### Volume per atom and Fermi velocity of crystals that contain molybdenum: calculated values

For 10 crystals that contain molybdenum, I calculated the volume per atom and Fermi velocity with PBE+rVV10L in VASP. The results are in the table below. Unlike the other columns, the mean atomic mass is taken from the formula rather than from the calculations.

```
crystal	mean atomic mass (u)	volume per atom (Å³)	mean Fermi velocity (×10⁵ m/s)
VMoSi (half-Heusler)	58.3	16.8	3.5
ZrMoP2 (Imm2)	62.3	16.3	2.6
WMo (CsCl type)	139.9	15.9	6.3
MoP (WC type)	63.5	14.4	6.2
MoN (zinc blende)	55.0	12.5	3.9
ZrMoN2 (R-3m)	53.8	11.0	4.8
MoC (WC type)	54.0	10.3	5.6
MoN (WC type)	55.0	10.1	6.2
MoN (NiAs type)	55.0	10.0	6.9
MoB2 (P6/mmm)	39.2	8.8	6.4
```

Crystals with a higher mean atomic mass tend, on the whole, to have a larger volume per atom as well. For MoN (NiAs type) and ZrMoN2 the tendency is reversed. The mean atomic mass is 55.0 u for MoN (NiAs type) and 53.8 u for ZrMoN2, while the volume per atom is 10.0 Å³ and 11.0 Å³, so that the volume per atom of MoN (NiAs type) is smaller despite its higher mean atomic mass. Comparing WMo with VMoSi gives a further counterexample: the mean atomic mass is 139.9 u for WMo and 58.3 u for VMoSi, whereas the volume per atom is 15.9 Å³ for WMo and 16.8 Å³ for VMoSi, so the volume per atom of WMo is smaller despite its higher mean atomic mass. Of the crystals in the table, VMoSi has the largest volume per atom, at 16.8 Å³, and MoB2 has the smallest volume per atom, at 8.8 Å³.